## Crystals of three elements: formation energy and basal-plane product of resistivity and mean free path

The table below lists the formation energy and basal-plane product of resistivity and mean free path of 14 crystals of three elements, as calculated with PBEsol in VASP 6.6.1. It should be kept in mind that the mean atomic mass follows from the formula alone and is not a computed result.

\begin{tabular}{lrrrr}
\hline
crystal & structure & formation energy (eV/atom) & mean atomic mass (u) & basal-plane product of resistivity and mean free path (×10⁻¹⁶ Ω m²) \\
\hline
AlAgSi & P4/nmm & 0.1456 & 54 & 12.2 \\
Cu2SnBi & P-6m2 & 0.0220 & 114 & 8.8 \\
AlCuAg & P3m1 & -0.0325 & 66 & 9.0 \\
Al2NiCu & P3m1 & -0.1027 & 44 & 9.9 \\
ZnCu3Pd2 & P-3m1 & -0.1608 & 78 & 8.2 \\
BaMgSi3 & I-4m2 & -0.2282 & 49 & 18.6 \\
Li2PdH2 & I4/mmm & -0.4555 & 24 & 23.0 \\
SrGa2Ir3 & P6/mmm & -0.4600 & 134 & 16.0 \\
LaCu2Si2 & I4/mmm & -0.6374 & 64 & 15.9 \\
TaAl2Ru3 & P4/mmm & -0.6487 & 90 & 14.1 \\
YAgSn & P6\_3mc & -0.6804 & 105 & 52.3 \\
Ti2AlRu3 & P-3m1 & -0.7715 & 71 & 15.7 \\
Al3CoIr2 & P-3m1 & -0.8355 & 87 & 18.9 \\
HfTiC2 & R-3m & -0.9316 & 63 & 26.1 \\
\hline
\end{tabular}

The basal-plane product of resistivity and mean free path is largest for YAgSn, which reaches 52.3 ×10⁻¹⁶ Ω m², and smallest for ZnCu3Pd2, which has 8.2 ×10⁻¹⁶ Ω m². On the whole, crystals with a higher formation energy have a smaller basal-plane product of resistivity and mean free path. One exception is Li2PdH2. Its formation energy of -0.4555 eV/atom exceeds the -0.7715 eV/atom of Ti2AlRu3, while its basal-plane product of resistivity and mean free path, at 23.0 ×10⁻¹⁶ Ω m², is larger than that of Ti2AlRu3, at 15.7 ×10⁻¹⁶ Ω m². For the 5 crystals that contain copper, the mean basal-plane product of resistivity and mean free path amounts to 10.4 ×10⁻¹⁶ Ω m², compared with 21.9 ×10⁻¹⁶ Ω m² for the remainder of the table.